### Electron affinity and band gap of films with (010) faces

Here we collect 11 films with (010) faces. For each, the electron affinity and band gap were calculated with r2SCAN, using VASP 6.6.1. The crystal structures used here had been relaxed beforehand with PBEsol.

```
crystal          crystal structure                     film  electron affinity (eV)  band gap (eV)
Ge2SnTe2Se(010)                 Cm                   10.4 Å                    4.11           0.54
PtI2(010)                   P2_1/c                   12.8 Å                    5.07           0.58
PtGeO3(010)                     Cc                   11.7 Å                    5.31           0.67
In2SbAs(010)                    Cm                   13.4 Å                    4.03           0.87
Y2AlGaN4(010)                   Cm                    8.7 Å                    1.85           1.79
La3YO6(010)                     Cm                    5.8 Å                    0.94           3.03
LaLuY2O6(010)                    –   8 Å, Lu at the surface                    1.68           3.09
HfTiO4(010)               P2_12_12                   10.1 Å                    3.84           3.24
Sr2Ca2H7Br(010)                  –  14 Å, Br at the surface                    2.50           3.59
BaCSNCl(010)                P2_1/m                    6.9 Å                    1.34           4.28
PbF2(010)                     Pnma                    5.8 Å                    1.50           4.88
```

Among these crystals, PtGeO3(010) has the largest electron affinity, at 5.31 eV, and La3YO6(010) the smallest electron affinity, at 0.94 eV. There is a general tendency for the electron affinity to be smaller in crystals whose band gap is larger.

Not every pair follows this. Although Sr2Ca2H7Br(010) has a larger band gap than La3YO6(010) (3.59 eV against 3.03 eV), its electron affinity is larger (2.50 eV against 0.94 eV). If we separate out the 3 crystals that contain yttrium, their electron affinity averages 1.49 eV. For the rest, the average is 3.46 eV.